Calculated formation energy, density, lattice parameter a and band gap of crystals of space group Imm2 that contain phosphorus

The 11 crystals of space group Imm2 that contain phosphorus in the table are listed with their formation energy, density, lattice parameter a and band gap. These were obtained from calculations with PBEsol in ABINIT.

| crystal | formation energy (eV/atom) | density (g/cm³) | a (Å) | band gap (eV) |
|---|---|---|---|---|
| GaIn4Sb2P3 | −0.127 | 5.188 | 4.27 | 0.00 |
| In3P2N | −0.064 | 5.372 | 3.94 | 0.00 |
| In3AsPN | 0.003 | 5.717 | 4.01 | 0.00 |
| In2BP3 | −0.071 | 4.639 | 3.75 | 0.17 |
| Al3P2N | −0.732 | 2.642 | 3.59 | 0.22 |
| Ga3P2N | −0.352 | 4.698 | 3.63 | 0.28 |
| B3P2N | −0.433 | 3.152 | 2.99 | 0.57 |
| Ga2BP3 | −0.292 | 3.983 | 3.59 | 0.66 |
| Al2BP3 | −0.371 | 2.537 | 3.59 | 0.71 |
| AlGaInP3 | −0.378 | 3.844 | 3.95 | 1.42 |
| Al2GaP3 | −0.519 | 2.936 | 3.87 | 1.46 |

A larger lattice parameter a generally goes with a higher density. An exception: AlGaInP3, with a larger lattice parameter a than Ga3P2N (3.95 Å against 3.63 Å), has a density of 3.844 g/cm³, which is lower than the 4.698 g/cm³ of Ga3P2N.